## Band gaps in crystals of space group I-42m

For 10 crystals of space group I-42m, the band gaps given below were calculated with WC, using GPAW. Structural relaxation preceded these calculations and was performed with PBEsol. The mean atomic mass given in the table derives from the formula alone.

| crystal | band gap (eV) | mean atomic mass (u) |
|---|---|---|
| Li3NbO4 | 5.3 | 22 |
| Li3VO4 | 4.0 | 17 |
| GeSn3O8 | 0.8 | 46 |
| B4Sb2AsP | 0.7 | 49 |
| Al4Sb2AsP | 0.6 | 57 |
| CdCu2SiTe4 | 0.3 | 97 |
| Cu2ZnSnS4 | 0.0 | 55 |
| FeCu2SnS4 | 0.0 | 54 |
| MnCu2SnS4 | 0.0 | 54 |
| Ga4Sb2AsP | 0.0 | 79 |

Along B4Sb2AsP 0.7 eV, Al4Sb2AsP 0.6 eV, Ga4Sb2AsP 0.0 eV, one element descends its group, and each step lowers the band gap. The mean atomic mass tends to fall as the band gap rises across the table. Contrary to this tendency, the mean atomic mass of Al4Sb2AsP (57 u) is higher than that of FeCu2SnS4 (54 u), even though the band gap of Al4Sb2AsP (0.6 eV) is larger than that of FeCu2SnS4 (0.0 eV). The 3 crystals in the table that contain oxygen differ in mean band gap from the others: 3.4 eV compared with 0.2 eV.

The band gaps given here were calculated with WC, which tends to yield values smaller than those measured.